Calculations were carried out with GPAW 26.7.0 at the PBE level for 10 crystals that contain beryllium. The elastic constant C33 and transverse speed of sound obtained are listed below.

<table>
<tr><th>crystal</th><th>C33 (GPa)</th><th>transverse speed of sound (km/s)</th></tr>
<tr><td>ZnBeHgTe3 (P3m1)</td><td>91</td><td>1.817</td></tr>
<tr><td>K4BeAsP (R3m)</td><td>44</td><td>2.038</td></tr>
<tr><td>Be2HgTe2Se (I-4m2)</td><td>83</td><td>2.102</td></tr>
<tr><td>BeSnAs2 (R3m)</td><td>125</td><td>2.753</td></tr>
<tr><td>NaBeAs (P6_3/mmc)</td><td>53</td><td>3.249</td></tr>
<tr><td>BeGeAs2 (I-42d)</td><td>123</td><td>3.307</td></tr>
<tr><td>ZnBeS2 (P3m1)</td><td>180</td><td>3.605</td></tr>
<tr><td>BeSiAs2 (I-42d)</td><td>135</td><td>3.785</td></tr>
<tr><td>LiBeP (P4/nmm)</td><td>115</td><td>4.651</td></tr>
<tr><td>ZrBe5 (P6/mmm)</td><td>269</td><td>5.500</td></tr>
</table>

Where the elastic constant C33 is higher, the transverse speed of sound is mostly higher too. A departure from this tendency is seen for ZnBeHgTe3 and NaBeAs. Although the elastic constant C33 of ZnBeHgTe3 (91 GPa) is higher than that of NaBeAs (53 GPa), its transverse speed of sound is lower, at 1.817 km/s against 3.249 km/s. Of all entries, ZrBe5 has the highest elastic constant C33 and K4BeAsP the lowest, with 269 GPa and 44 GPa respectively. Calculations of this kind do not establish that every crystal listed can be made. Some of them exist only on paper.